### A table of effective hole mass and minimum direct gap for crystals of four elements

The following table gives 14 crystals of four elements together with their effective hole mass and minimum direct gap, as obtained from mBJ calculations run in VASP. The structures themselves come from an earlier relaxation with HSE06, not from the method used for the properties. The mean atomic mass in the table is not a calculated result. It follows directly from the chemical formula.

| crystal | hole mass (mₑ) | minimum direct gap (eV) | mean atomic mass (u) |
|---|---|---|---|
| MgAg2SnSe4 (I-42m) | 0.49 | 0.97 | 84.3 |
| CdCu2SiTe4 (I-42m) | 0.32 | 0.98 | 97.2 |
| Cd2Sn2AsP3 (C2) | 0.21 | 0.99 | 78.8 |
| Sc2AlInN4 (P4mm) | 0.66 | 1.37 | 36.0 |
| YSc2InN4 (P4mm) | 0.47 | 1.37 | 43.7 |
| InB4Sb4P (I-4) | 0.28 | 1.48 | 67.6 |
| BeCdSi2As4 (I-4) | 0.27 | 1.79 | 59.7 |
| Cd2Si2AsP3 (C2) | 0.35 | 1.99 | 56.1 |
| Sr2NbAlO6 (P4/mmm) | 1.47 | 2.04 | 39.1 |
| LiAl2AgTe4 (I-4) | 0.60 | 2.64 | 84.9 |
| LiAl2AgSe4 (I-4) | 1.79 | 3.18 | 60.6 |
| MgNbVO6 (Cm) | 2.63 | 3.19 | 29.3 |
| Ca2HfTiO6 (P4/mmm) | 1.67 | 3.24 | 40.3 |
| HfGeN2O (Cc) | 3.46 | 5.17 | 59.0 |

HfGeN2O stands out with the largest effective hole mass in the table (3.46 mₑ), while the smallest effective hole mass belongs to Cd2Sn2AsP3 (0.21 mₑ). Crystals with a larger minimum direct gap tend to have a larger effective hole mass as well, although the trend is not strict.

Look at BeCdSi2As4 and MgAg2SnSe4 to see that the rule is not strict: BeCdSi2As4 has a larger minimum direct gap (1.79 eV against 0.97 eV), but a smaller effective hole mass (0.27 mₑ against 0.49 mₑ). It helps to split the table in two. Of the crystals, 4 contain oxygen, and their mean effective hole mass is 2.31 mₑ, whereas the other crystals have a mean of 0.54 mₑ.